Computed maximum atomic spin moment and degree of spin polarisation near the Fermi level for a set of crystals of space group P-4m2

The 7 crystals of space group P-4m2 below are listed with their maximum atomic spin moment and degree of spin polarisation near the Fermi level, computed by BLYP in SIESTA. Before the calculations reported here, each structure was relaxed using PBEsol.

```
crystal,max. spin moment of an atom (μB),degree of spin polarisation (%)
Co3Cu3Pt2,1.7,67.2
NbFeCo3Cu3,2.9,63.4
Cd2Co3Ni3N2,1.1,53.0
V2Cu3Ir3,1.1,50.2
NbVCo3Cu3,1.1,42.4
NbCo3Cu3Ru,1.3,42.3
NbCo3Cu3Os,0.9,17.6
```

No crystal in the table exceeds NbFeCo3Cu3 in maximum atomic spin moment (2.9 μB), and none falls below NbCo3Cu3Os (0.9 μB). A higher degree of spin polarisation near the Fermi level mostly goes with a larger maximum atomic spin moment in these crystals. The trend does not hold for Cd2Co3Ni3N2 relative to NbCo3Cu3Ru: degree of spin polarisation near the Fermi level 53.0 % against 42.3 %, maximum atomic spin moment 1.1 μB against 1.3 μB. The crystal with the higher degree of spin polarisation near the Fermi level thus has the smaller maximum atomic spin moment.